The table lists the mean nearest-neighbour distance, density and formation energy of 15 crystals that contain zinc, calculated with MACE-MPA-0 in MACE. The mean atomic mass follows directly from the composition and is not a calculated quantity.

```
crystal            mean nearest-neighbour distance (Å)  density (g/cm³)  mean atomic mass (u)  formation energy (eV/atom)
Ti3ZnCdO8 (R3m)                                 1.9824             4.59                  34.6                      −2.556
Mg2Zn3O5 (I-4m2)                                1.9956             4.37                  32.5                      −2.039
MgZn7O8 (Amm2)                                  1.9995             5.11                  38.1                      −1.717
InGaZnO4 (R3m)                                  2.0128             6.10                  44.8                      −1.797
Zn4SO3 (P3m1)                                   2.0417             5.01                  42.7                      −1.286
Zn6CdO7 (C2/m)                                  2.1371             6.85                  44.0                      −1.371
La2ZnO4 (I4/mmm)                                2.1461             6.88                  58.2                      −2.903
Ca3ZnO4 (P-43m)                                 2.1482             3.10                  31.2                      −2.546
Zn3Be3TeSe5 (Cm)                                2.3388             4.79                  62.1                      −0.628
Zn6SeS5 (C2/m)                                  2.5290             5.15                  52.6                      −0.486
Zn2NiTe3 (Imm2)                                 2.5682             5.72                  95.4                      −0.297
Zn3CdTe2Se2 (Pm)                                2.5714             5.32                  90.2                      −0.568
TiZn2Ni (Heusler)                               2.5986             7.29                  59.3                      −0.222
Mg2Zn (C2/m)                                    2.8095             3.19                  38.0                      −0.038
ZnIn2Pd (Pmm2)                                  2.8281             8.63                 100.4                      −0.186
```

Where the density is higher, the mean atomic mass is usually higher too. Zn6CdO7 and Zn3Be3TeSe5 do not follow this: Zn6CdO7 has the higher density (6.85 g/cm³ against 4.79 g/cm³), but its mean atomic mass is lower (44.0 u against 62.1 u). Volume per atom: 21.526 Å³ for Zn3Be3TeSe5, 10.675 Å³ for Zn6CdO7. This difference is large enough that Zn3Be3TeSe5 is less dense even though its atoms are heavier. Of all entries, the density is highest for ZnIn2Pd, at 8.63 g/cm³, and lowest for Ca3ZnO4, at 3.10 g/cm³.